Calculated defect formation energy, maximum gap near the Fermi level and outward shift of the neighbours of point defects in crystals that contain phosphorus

We calculate the defect formation energy, maximum gap near the Fermi level and outward shift of the neighbours of 7 point defects in crystals that contain phosphorus with PBEsol, using the unnamed code, and collect the values in the table below.

```
crystal     crystal structure                                                                 defect  defect formation energy (eV)  max. gap near the Fermi level (eV)  mean outward shift of neighbours (Å)
Al2AsP                     Cm                             Al vacancy (site 1 of 6), cell of 47 atoms                           4.8                               1.075                                 −0.16
Al2GaIn2P5                R3m                      In-on-Al antisite (site 1 of 2), cell of 30 atoms                           0.7                               1.072                                  0.14
Al4AsP3                  Amm2                              P vacancy (site 1 of 2), cell of 31 atoms                           4.0                               0.703                                 −0.16
Al6Sb3As2P                 Pm                      As-on-Al antisite (site 4 of 6), cell of 48 atoms                           1.6                               0.259                                  0.11
Ga6AsP5                  P3m1                      As-on-Ga antisite (site 2 of 6), cell of 36 atoms                           2.3                               0.384                                  0.13
Ga2InP3                P6_3mc                      In-on-Ga antisite (site 2 of 2), cell of 36 atoms                           0.4                               0.859                                  0.14
Al2Ga2As3P              P-4m2  Ga vacancy, +0.5% biaxial strain in the (001) plane, cell of 31 atoms                           3.5                               0.951                                 −0.24
```

In general, the defect formation energy falls as the outward shift of the neighbours rises, although not in every case. The tendency does not hold between the Al vacancy in Al2AsP and the Ga vacancy in Al2Ga2As3P: the outward shift of the neighbours is −0.16 Å for the Al vacancy in Al2AsP and −0.24 Å for the Ga vacancy in Al2Ga2As3P, but the defect formation energy is 4.8 eV for the Al vacancy in Al2AsP and 3.5 eV for the Ga vacancy in Al2Ga2As3P, so the Al vacancy in Al2AsP has the higher defect formation energy.

Defect energies here are for neutral defects, with the pure elements as the reference for added or removed atoms.